This table gives calculated values, not measured ones: the elastic constant C12, elastic constant C11 and longitudinal speed of sound of 17 crystals that contain zirconium, obtained with MACE-MPA-0 in MACE.

```
crystal               C12 (GPa)  C11 (GPa)  longitudinal speed of sound (km/s)
ZrMoN2 (R-3m)               180     322.70                               6.339
ZrZn2 (cubic Laves)          60     169.34                               4.728
ZrSO (P2_13)                108     204.16                               6.519
ZrNbMo2 (Heusler)           139     340.52                               5.237
ZrSi5N8 (R-3m)              141     524.37                              10.651
Ba2ZrHfO6 (Fm-3m)            85     294.00                               6.266
ZrCoF6 (Fm-3m)               41     163.66                               6.029
ZrHfGe2O8 (P-4m2)           100     266.98                               6.440
ZrCoP (half-Heusler)        147     282.53                               6.468
ZrMnF6 (Fm-3m)               37     173.82                               6.263
ZrCoO3 (R-3)                145     261.54                               6.558
ZrHfNbN3 (I4mm)             259     454.18                               6.726
ZrMoN2 (P6_3/mmc)           230     506.34                               7.940
ScZr3 (Cu3Au type)           62      91.35                               4.475
ZrRuN2 (P4/mmm)             240     363.79                               6.720
ZrTaNbRu3 (P4mm)            141     262.21                               4.843
Zr4CN3 (Pm-3m)              120     498.39                               8.050
```

The table shows a tendency for the elastic constant C11 to increase along with the longitudinal speed of sound. ZrSO departs from this tendency: its longitudinal speed of sound is higher than that of ZrNbMo2 (6.519 km/s against 5.237 km/s), yet its elastic constant C11 is lower (204.16 GPa against 340.52 GPa).